# Results for magnesium-doped crystals: distance to the site's neighbours, change in volume per atom and substitution energy

This section reports calculated values of the distance to the site's neighbours, change in volume per atom and substitution energy for 10 magnesium-doped crystals. All calculations were carried out in the unnamed code at the PBEsol level.

| crystal | crystal structure | defect | mean distance to neighbours (Å) | change in volume (%) | substitution energy (eV) |
|---|---|---|---|---|---|
| Hf3N4 | I-43d | Mg-doped, cell of 56 atoms | 2.35 | 0.08 | 4.4 |
| YSc3AlN5 | Cm | Mg-doped, cell of 30 atoms | 2.29 | -0.31 | 3.4 |
| Ti2PtIrSi4 | Pm | Mg-doped, cell of 32 atoms | 2.64 | 1.14 | 1.8 |
| Na2Ge3P3 | C2/m | Mg-doped, cell of 32 atoms | 3.28 | -1.43 | 1.1 |
| ZnSnP2 | I-42d | Mg-doped, cell of 40 atoms | 2.51 | -0.45 | 0.8 |
| Ga4InAs5 | R3m | Mg-doped, cell of 40 atoms | 2.54 | 0.46 | 0.3 |
| LaAg2 | Imma | Mg-doped, cell of 24 atoms | 3.15 | 0.61 | 0.2 |
| InGaZnO4 | R3m | Mg-doped, cell of 28 atoms | 2.15 | -1.69 | -0.3 |
| Ag | P6_3/mmc | Mg-doped, cell of 48 atoms | 2.87 | 0.13 | -0.7 |
| MnAl2FeRh4 | P4/mmm | Mg-doped, cell of 32 atoms | 2.62 | 0.25 | -0.8 |

For the crystals considered here, the distance to the site's neighbours and the substitution energy vary largely independently of each other. The highest substitution energy in the table belongs to Mg-doped Hf3N4 (4.4 eV), whereas the lowest substitution energy is found for Mg-doped MnAl2FeRh4 (-0.8 eV). The defect energies are given for neutral defects, with atoms exchanged with the pure elements.